11 crystals of space group P-3m1, maximum zone-centre phonon frequency without LO shift, minimum optical phonon frequency and formation energy. All values calculated with PBEsol in VASP.

```
crystal,"max. phonon at Γ, no LO shift (cm⁻¹)",min. optical phonon at Γ (cm⁻¹),formation energy (eV/atom)
SrMg2N2,487,136,-0.82
ZnCoTe2,203,100,-0.08
ZnNiPb2,204,85,0.06
Y3Mg2Sn,235,77,-0.38
SrCd2P2,257,72,-0.61
InCu2Ag,214,67,0.19
Cs2PtF6,572,55,-2.19
In3Au2,137,45,-0.18
Sn2PbS3,233,45,-0.49
Mg2SnO4,720,-45,-2.18
Nb2GeO6,716,-92,-2.24
```

Of the crystals listed, InCu2Ag has the highest formation energy and Nb2GeO6 the lowest. Crystals with a higher maximum zone-centre phonon frequency without LO shift mostly have a lower formation energy. The tendency does not hold for InCu2Ag and In3Au2. Although the maximum zone-centre phonon frequency without LO shift of InCu2Ag (214 cm⁻¹) is higher than that of In3Au2 (137 cm⁻¹), its formation energy (0.19 eV/atom) is higher than that of In3Au2 (−0.18 eV/atom).

Where the table gives a negative phonon frequency, that frequency is imaginary, and the structure is not stable in this configuration.